# Crystals that contain germanium: density and density of states near the Fermi level

The density and density of states near the Fermi level shown here were obtained from vdW-DF-C09 calculations in SIESTA for 7 crystals that contain germanium.

```
crystal,structure,density (g/cm³),DOS within 0.2 eV of the Fermi level (states/eV per atom)
InGeSbSe4,R3m,5.97,0.4
Ge5Sn3,R3m,5.32,0.1
GeSn3C2,Imm2,6.23,0.1
CaAgGe,P-62m,5.85,0.5
Ni2SiGe,Pmn2_1,7.14,0.3
Ge2SeS3,P3m1,4.37,0.2
Ge2TeS3,P3m1,4.75,0.4
```

I looked for a link between density of states near the Fermi level and density but found none that was clear in these data.